Crystals of three elements: Poisson's ratio and mean nearest-neighbour distance

This table covers 15 crystals of three elements. It shows Poisson's ratio and mean nearest-neighbour distance. These were computed with PBEsol, using VASP 6.6.1.

| crystal | structure | Poisson's ratio | mean nearest-neighbour distance (Å) |
|---|---|---|---|
| ReWO6 | P4/mmm | 0.281 | 1.884 |
| Ge3PbO8 | C2/m | 0.285 | 1.918 |
| HfGeO4 | I-4m2 | 0.355 | 1.928 |
| Zr2TaB6 | R-3m | 0.168 | 2.024 |
| CrMoN2 | Pmm2 | 0.273 | 2.076 |
| ScInO3 | R3m | 0.343 | 2.081 |
| TaWN | P3m1 | 0.352 | 2.133 |
| TaWC2 | P4/mmm | 0.254 | 2.197 |
| ZnIn2S4 | I-4 | 0.267 | 2.375 |
| TiCu4Pt | F-43m | 0.323 | 2.501 |
| Mg4Se3S | P-43m | 0.359 | 2.505 |
| Zn2CdTe3 | P3m1 | 0.316 | 2.656 |
| CeIrAs | P6_3/mmc | 0.419 | 2.670 |
| K2AuAs | Cmcm | 0.293 | 2.919 |
| Na4I3Br | Pm-3m | 0.272 | 3.146 |

Is mean nearest-neighbour distance related to Poisson's ratio in this table? Not in any clear way. Compare ZnIn2S4 and Na4I3Br. The Poisson's ratio is almost equal (0.267, 0.272). The mean nearest-neighbour distance is not (2.375 Å, 3.146 Å). The highest Poisson's ratio in the table belongs to CeIrAs. The lowest belongs to Zr2TaB6.